### Transverse speed of sound and mean nearest-neighbour distance for a set of crystals that contain cadmium

Using LAMMPS 22 Jul 2025 with Stillinger-Weber, transverse speed of sound and mean nearest-neighbour distance were computed for 11 crystals that contain cadmium, and these values make up the table below.

| crystal | transverse speed of sound (km/s) | mean nearest-neighbour distance (Å) |
|---|---|---|
| Cd2SeS (Pmn2_1) | 2.602 | 2.5514 |
| ZnCd4Se4S (Cm) | 2.444 | 2.5312 |
| ZnCd2HgS4 (P1) | 2.441 | 2.4397 |
| ZnCd3Te2S2 (Pm) | 2.336 | 2.5201 |
| Zn3CdTe2Se2 (Pm) | 2.254 | 2.5246 |
| Cd5HgSe6 (P31m) | 2.166 | 2.6208 |
| Cd2Hg2SeS3 (Cm) | 2.164 | 2.5441 |
| Cd3HgTe2Se2 (Pmm2) | 1.849 | 2.6968 |
| CdHgTeS (Pmm2) | 1.770 | 2.6142 |
| CdHgTeS (P3m1) | 1.751 | 2.6015 |
| Cd5HgTe6 (P31m) | 1.744 | 2.8017 |

Mean nearest-neighbour distance and transverse speed of sound tend to move in opposite directions here, a larger mean nearest-neighbour distance mostly coming with a lower transverse speed of sound. Against the tendency, Cd2SeS combines a larger mean nearest-neighbour distance than ZnCd3Te2S2 (2.5514 Å against 2.5201 Å) with a transverse speed of sound that is higher (2.602 km/s against 2.336 km/s).